# Formation energies computed for crystals of two elements

For 7 crystals of two elements we calculated the formation energies with PBE+D4, using the unnamed plane-wave code, and the results are collected in the table below. Unlike the other columns, the mean atomic mass comes straight from the chemical formula and was not calculated.

```
crystal,formation energy (eV/atom),mean atomic mass (u)
InSb (Cmcm),-0.018,118.29
PbTe (zinc blende),-0.078,167.40
Mo3Ge (Pm-3n),-0.195,90.12
CsH (rock salt),-0.293,66.96
CoGa (CsCl type),-0.360,64.33
BeS (rock salt),-0.644,20.54
NiAl (CsCl type),-0.689,42.84
```

The highest formation energy in the table belongs to InSb, at -0.018 eV/atom, while NiAl has the lowest, at -0.689 eV/atom. The formation energy tends to follow the mean atomic mass, being higher for most crystals whose mean atomic mass is higher. PbTe and InSb go against this tendency: with a mean atomic mass of 167.40 u, PbTe exceeds InSb (118.29 u) in this respect, yet its formation energy, -0.078 eV/atom, is lower than that of InSb, -0.018 eV/atom.